# Gap between filled and empty levels and maximum atomic spin moment for a set of point defects in crystals that contain oxygen

This entry collects calculated values of the gap between filled and empty levels and maximum atomic spin moment for 14 point defects in crystals that contain oxygen. All calculations were carried out in VASP 6.6.1 at the rSCAN level. The crystal structures had been relaxed with r2SCAN before these calculations were performed.

```
crystal	crystal structure	defect	gap between filled and empty levels (eV)	max. spin moment of an atom (μB)
K2TaNbO6	Fm-3m	Nb vacancy, cell of 39 atoms	0.000	0.53
LaYO3	P3m1	La vacancy, cell of 29 atoms	0.000	0.26
WMoO6	P4cc	N-doped, cell of 32 atoms	0.000	0.54
SiO2	P3_221	Al-doped, cell of 27 atoms	0.000	0.22
GaHO2	Pmn2_1	Mg-doped, cell of 32 atoms	0.000	0.23
SrAu2O4	I4_1/a	Au interstitial, cell of 29 atoms	0.053	0.16
ZnCdO2	Cm	25% Cu	0.142	0.64
BiVO4	I4_1/a	Zr-doped, cell of 24 atoms	0.196	0.86
TiVO3	R3c	25% Pb	0.270	2.38
Ba2TaBiO6	R-3	W-doped, cell of 40 atoms	0.327	0.70
Y2TaNbO8	C2	Zr-doped, cell of 24 atoms	0.435	0.72
Al2SiO5	P-1	V-doped, cell of 32 atoms	0.527	0.94
WSnO4	P2_13	In-doped, cell of 24 atoms	0.935	0.43
Fe2Se3O9	P6_3/m	O interstitial, cell of 29 atoms	1.116	4.11
```

Among the crystals listed, the O interstitial in Fe2Se3O9 has the largest maximum atomic spin moment, at 4.11 μB, and the Au interstitial in SrAu2O4 the smallest, at 0.16 μB. For most pairs of crystals in the table, the one with the larger gap between filled and empty levels also has the larger maximum atomic spin moment.

One departure from this pattern concerns In-doped WSnO4 and Zr-doped BiVO4. The gap between filled and empty levels of In-doped WSnO4 is larger (0.935 eV against 0.196 eV), while its maximum atomic spin moment is smaller (0.43 μB against 0.86 μB). Another case of this kind concerns the Au interstitial in SrAu2O4 and the Nb vacancy in K2TaNbO6. The gap between filled and empty levels of the Au interstitial in SrAu2O4 is larger, at 0.053 eV as opposed to 0.000 eV, while its maximum atomic spin moment is smaller, with 0.16 μB for the Au interstitial in SrAu2O4 and 0.53 μB for the Nb vacancy in K2TaNbO6.